Table of longitudinal speed of sound and shear modulus for crystals of space group R-3m that contain silver

Ran 9 crystals of space group R-3m that contain silver in VASP with PBEsol. The table lists the resulting longitudinal speed of sound and shear modulus.

```
crystal,longitudinal speed of sound (km/s),shear modulus (GPa)
Al3Ag,5.4,34.2
AlAg,4.8,40.0
AgPt,4.2,66.1
ZnAg,4.0,30.3
ZrAg,3.9,22.4
LiAgH2,3.7,19.6
InAgSe2,3.7,19.5
AgSbTe2,3.5,21.6
AgBiTe2,3.2,20.5
```

Shear modulus and longitudinal speed of sound tend to rise together here. There are exceptions. One case that does not fit: AgPt against Al3Ag. The shear modulus of AgPt is higher (66.1 GPa against 34.2 GPa). Its longitudinal speed of sound is lower (4.2 km/s against 5.4 km/s). Longitudinal speed of sound runs from 3.2 km/s for AgBiTe2 up to 5.4 km/s for Al3Ag.